Table of calculated surface energy and mean nearest-neighbour distance for films that contain silicon

The table below lists the surface energy and mean nearest-neighbour distance of 11 films that contain silicon, calculated with SevenNet-0 in SevenNet.

| crystal | crystal structure | film | surface energy (J/m²) | mean nearest-neighbour distance (Å) |
|---|---|---|---|---|
| PdSi(100) | Pnma | 5.5 Å | 1.0 | 2.47 |
| HfNiSi2(100) | Pmn2_1 | 7.7 Å | 1.2 | 2.44 |
| YNi2Si2(100) | I4/mmm | 7.9 Å | 1.4 | 2.40 |
| TiSi(001) | Pnma | 9.9 Å | 2.0 | 2.48 |
| ZrSiC2(11-20) | R3m | 8.2 Å | 1.6 | 1.93 |
| TaSi2(0001) | P6_422 | 11.0 Å | 1.6 | 2.57 |
| SiO2(001) | rutile | 5.4 Å | 0.7 | 1.68 |
| HfTiSi2(010) | Pmc2_1 | 15.4 Å | 2.1 | 2.52 |
| CoCuSi2(010) | Pmc2_1 | 11.5 Å | 1.4 | 2.32 |
| HfSi4C5(100) | I-4 | 10.6 Å | 3.4 | 1.89 |
| YFe2Si2(100) | I4/mmm | 5.9 Å | 1.9 | 2.37 |

Sorting the crystals by mean nearest-neighbour distance does not bring out any consistent trend in the surface energy.